### Electron affinity, minimum direct gap, mean nearest-neighbour distance and surface energy of films that contain aluminium

This table brings together 14 films that contain aluminium and their electron affinity, minimum direct gap, mean nearest-neighbour distance and surface energy. The numbers come from PBEsol calculations run in GPAW.

<table>
<tr><th>crystal</th><th>crystal structure</th><th>film</th><th>electron affinity (eV)</th><th>minimum direct gap (eV)</th><th>mean nearest-neighbour distance (Å)</th><th>surface energy (J/m²)</th></tr>
<tr><td>Al2InAsP2(100)</td><td>Imm2</td><td>6.0 Å</td><td>5.0</td><td>0.7</td><td>2.40</td><td>0.87</td></tr>
<tr><td>AlInTl2Se4(100)</td><td>I-42m</td><td>12.0 Å</td><td>4.9</td><td>0.7</td><td>2.66</td><td>0.19</td></tr>
<tr><td>GaAlAs2(11-20)</td><td>R3m</td><td>10.0 Å</td><td>4.5</td><td>1.1</td><td>2.45</td><td>0.76</td></tr>
<tr><td>AlGa2In2As5(010)</td><td>Cm</td><td>8.2 Å</td><td>4.0</td><td>1.1</td><td>2.48</td><td>0.64</td></tr>
<tr><td>AlGa4As5(010)</td><td>Cm</td><td>8.1 Å</td><td>4.1</td><td>1.2</td><td>2.45</td><td>0.70</td></tr>
<tr><td>Al2GaAs3(100)</td><td>I-4m2</td><td>10.1 Å</td><td>4.5</td><td>1.2</td><td>2.45</td><td>0.78</td></tr>
<tr><td>AlInP2(100)</td><td>P-4m2</td><td>18.0 Å</td><td>4.4</td><td>1.4</td><td>2.42</td><td>0.82</td></tr>
<tr><td>Al6As5P(010)</td><td>Cm</td><td>18.0 Å</td><td>4.5</td><td>1.4</td><td>2.42</td><td>0.82</td></tr>
<tr><td>InAlN2(010)</td><td>Pmc2_1</td><td>5.8 Å</td><td>4.1</td><td>1.5</td><td>1.92</td><td>1.52</td></tr>
<tr><td>AlInAs2(11-20)</td><td>P3m1</td><td>8.3 Å</td><td>3.9</td><td>1.5</td><td>2.49</td><td>0.56</td></tr>
<tr><td>AlInO3(11-20)</td><td>R3c</td><td>7.7 Å</td><td>4.8</td><td>1.8</td><td>1.91</td><td>1.41</td></tr>
<tr><td>ZnAlSbTe(11-20)</td><td>R3m</td><td>4.3 Å</td><td>3.5</td><td>1.9</td><td>2.59</td><td>0.42</td></tr>
<tr><td>Al2InP3(100)</td><td>I-4m2</td><td>4.0 Å</td><td>3.8</td><td>2.0</td><td>2.33</td><td>0.73</td></tr>
<tr><td>AlBN2(11-20)</td><td>P3m1</td><td>7.1 Å</td><td>2.5</td><td>2.5</td><td>1.59</td><td>1.13</td></tr>
</table>

- A larger minimum direct gap mostly goes with a smaller electron affinity in this table, although the trend is not strict.
- AlInO3(11-20) goes against this: its minimum direct gap is larger than that of AlGa2In2As5(010) (1.8 eV against 1.1 eV), yet its electron affinity is larger (4.8 eV against 4.0 eV).
- On average, the minimum direct gap is 1.2 eV for the 7 crystals that contain arsenic and 1.7 eV for the rest.